This entry covers 12 sheets that contain hafnium. Their band gap, electron affinity and ionisation energy were calculated with PBE0@PBE, using GPAW. Structures were relaxed beforehand with PBE+D3(BJ).

| crystal | form | band gap (eV) | electron affinity (eV) | ionisation energy (eV) |
|---|---|---|---|---|
| Zr3HfSe8 | 2 layers | 1.8 | 4.506 | 6.303 |
| Zr2HfSe6 | 2 layers | 1.8 | 4.471 | 6.244 |
| ZrHf3S8 | 2 layers | 2.7 | 4.551 | 7.238 |
| ZrHf2Se6 | 2 layers | 1.8 | 4.399 | 6.212 |
| HfSe2 | 4 layers | 1.8 | 4.464 | 6.244 |
| HfS3 | single layer | 2.7 | 4.118 | 6.837 |
| Hf2SnSe3S3 | single layer | 1.9 | 4.836 | 6.749 |
| HfPtS4 | single layer | 2.1 | 4.643 | 6.784 |
| HfS2 | 5 layers | 2.6 | 4.560 | 7.124 |
| HfNCl | single layer | 4.0 | 3.152 | 7.193 |
| ZrHf2Se4S2 | 2 layers | 1.9 | 4.498 | 6.429 |
| HfSeS | turned 180°, S over S | 2.1 | 4.400 | 6.532 |

The ionisation energy is highest for ZrHf3S8, with 7.238 eV. It is lowest for ZrHf2Se6, with 6.212 eV. Where the ionisation energy is higher, the band gap is mostly larger too. ZrHf3S8 and HfNCl do not fit the tendency. The ionisation energy is 7.238 eV for ZrHf3S8 and 7.193 eV for HfNCl. The band gap is 2.7 eV for ZrHf3S8 and 4.0 eV for HfNCl, so the band gap of ZrHf3S8 is smaller.